## Computed volume per atom, minimum direct gap and density of crystals with the rock-salt structure

Here we have 7 crystals with the rock-salt structure, and the table gives their volume per atom, minimum direct gap and density as we calculate them with PBEsol+SOC in VASP. We don't compute the mean atomic mass. It follows directly from the chemical formula.

| crystal | volume per atom (Å³) | minimum direct gap (eV) | mean atomic mass (u) | density (g/cm³) |
|---|---|---|---|---|
| LiCl | 16.3 | 6.30 | 21.20 | 2.162 |
| SnTe | 31.1 | 0.23 | 123.16 | 6.574 |
| SnSe | 26.3 | 0.20 | 98.84 | 6.245 |
| NaCl | 22.0 | 4.96 | 29.22 | 2.206 |
| RbF | 22.0 | 5.72 | 52.23 | 3.947 |
| PbSe | 28.2 | 0.22 | 143.09 | 8.439 |
| KF | 18.7 | 6.12 | 29.05 | 2.580 |

The table shows a clear tendency. Crystals whose mean atomic mass is higher mostly have a volume per atom that is larger too. One exception shows up with PbSe and SnTe: PbSe has the higher mean atomic mass (143.09 u against 123.16 u), and still its volume per atom is smaller, 28.2 Å³ against 31.1 Å³. SnTe has the largest volume per atom in the table, 31.1 Å³, and LiCl has the smallest, 16.3 Å³.